Unnamed-code calculations with PBEsol give the Debye temperature, elastic constant C33, elastic constant C11 and minimum optical phonon frequency of the 16 crystals of space group P-3m1 listed here.

| crystal | elastic Debye temperature (K) | C33 (GPa) | C11 (GPa) | min. optical phonon at Γ (cm⁻¹) |
|---|---|---|---|---|
| BaCd2Sb2 | 168.2 | 64 | 78.74 | 39.24 |
| In2Au2Sn | 111.4 | 81 | 82.95 | 40.09 |
| Pb3SeS2 | 222.1 | 83 | 98.28 | 45.58 |
| InAg2Au | 165.0 | 164 | 118.42 | 48.83 |
| SrCd2F6 | 318.9 | 133 | 126.71 | 69.99 |
| CaMg2Sb2 | 287.4 | 69 | 82.85 | 77.94 |
| CuIr | 367.1 | 396 | 473.18 | 78.21 |
| HfMo2C3 | 568.5 | 479 | 551.93 | 79.00 |
| Na2PdC2 | 327.8 | 380 | 47.18 | 88.74 |
| Sc5GaN6 | 797.7 | 436 | 425.81 | 93.80 |
| TaMo2C2N | 564.1 | 487 | 587.26 | 94.72 |
| TaMo3N4 | 706.0 | 794 | 638.77 | 106.41 |
| LaScAl2O6 | 562.6 | 277 | 228.06 | 106.71 |
| Ti2RuC2N | 687.6 | 443 | 429.97 | 118.72 |
| TaNb2C3 | 695.5 | 569 | 613.47 | 125.26 |
| Hf2PC | 363.9 | 312 | 323.86 | 129.15 |

Crystals with a higher minimum optical phonon frequency mostly have a higher Debye temperature as well. Counter to this, the Debye temperature of Hf2PC (363.9 K) is lower than that of Sc5GaN6 (797.7 K), although Hf2PC has the higher minimum optical phonon frequency (129.15 cm⁻¹ against 93.80 cm⁻¹). Among these crystals, Hf2PC shows the highest minimum optical phonon frequency and BaCd2Sb2 the lowest, with 129.15 cm⁻¹ and 39.24 cm⁻¹.